Antimony-doped crystals that contain germanium, calculated distance to the site's neighbours and change in volume per atom

Calculated values (PBEsol, CP2K 2026.2) of the distance to the site's neighbours and change in volume per atom for 12 antimony-doped crystals that contain germanium follow.

\begin{tabular}{lrrrr}
\hline
crystal & crystal structure & defect & mean distance to neighbours (Å) & change in volume (\%) \\
\hline
Si7Ge & P-42m & Sb-doped, −2.25\% biaxial strain in the (001) plane, cell of 32 atoms & 2.563 & 0.9 \\
Ge & P6\_3/mmc & Sb-doped, cell of 32 atoms & 2.674 & 2.1 \\
SiGe2Sn & R3m & Sb-doped, cell of 28 atoms & 2.677 & 0.5 \\
Ge11Pb & P3m1 & Sb-doped, cell of 48 atoms & 2.684 & -0.1 \\
Si4Ge5Sn & Cm & Sb-doped, cell of 30 atoms & 2.689 & 2.9 \\
Pt3SiGe & Cmcm & Sb-doped, cell of 30 atoms & 2.691 & 1.7 \\
Ge5Sn & I-4m2 & Sb-doped, cell of 30 atoms & 2.694 & 0.9 \\
TiPdGe & P-62m & Sb-doped, cell of 27 atoms & 2.705 & 2.3 \\
Ge3Sn & R3m & Sb-doped, +0.5\% biaxial strain in the (0001) plane, cell of 28 atoms & 2.720 & 1.2 \\
Si2Ge3Sn & P3m1 & Sb-doped, cell of 36 atoms & 2.723 & 2.0 \\
Si2GeSn & Pmm2 & Sb-doped, cell of 24 atoms & 2.837 & 2.5 \\
Ge2TeS & Pm & Sb-doped, −1\% biaxial strain in the (001) plane, cell of 32 atoms & 2.861 & -0.1 \\
\hline
\end{tabular}

The largest distance to the site's neighbours in the table belongs to Sb-doped Ge2TeS (2.861 Å), the smallest to Sb-doped Si7Ge (2.563 Å). In this table, change in volume per atom and distance to the site's neighbours show no clear relation.